### Calculated minimum direct gap and formation energy of crystals of space group Cm that contain nitrogen

ABINIT was used with PBEsol to calculate the minimum direct gap and formation energy of the 13 crystals of space group Cm that contain nitrogen tabulated below. Please note that the mean atomic mass is fixed by the formula alone and is not one of the calculated quantities.

| crystal | mean atomic mass (u) | minimum direct gap (eV) | formation energy (eV/atom) |
|---|---|---|---|
| GaIn2N3 | 57 | 0.178 | -0.18 |
| AlIn5N6 | 57 | 0.170 | -0.23 |
| AlGa3In2N6 | 46 | 1.054 | -0.52 |
| AlGa4InN6 | 42 | 1.571 | -0.64 |
| ScGaInN3 | 45 | 1.416 | -0.77 |
| Al2Ga3InN6 | 38 | 1.664 | -0.79 |
| GaAlN2 | 31 | 2.916 | -1.07 |
| Al4GaInN6 | 31 | 2.293 | -1.07 |
| AlBN2 | 16 | 3.434 | -1.13 |
| Y2GaN3 | 48 | 1.753 | -1.19 |
| YAl3Ga2N6 | 33 | 2.620 | -1.21 |
| ScAl3Ga2N6 | 29 | 3.132 | -1.24 |
| GaAl3N4 | 26 | 3.454 | -1.29 |

The values of minimum direct gap span from 0.170 eV (AlIn5N6) up to 3.454 eV (GaAl3N4). There is a broad tendency for a larger minimum direct gap to go with a lower mean atomic mass. Y2GaN3 and AlGa4InN6 go against this tendency. The minimum direct gap of Y2GaN3 is larger (1.753 eV compared with 1.571 eV), but its mean atomic mass, at 48 u, is higher than the 42 u of AlGa4InN6. Splitting the table, the 7 crystals that contain indium average 1.192 eV in minimum direct gap, and the remainder 2.885 eV.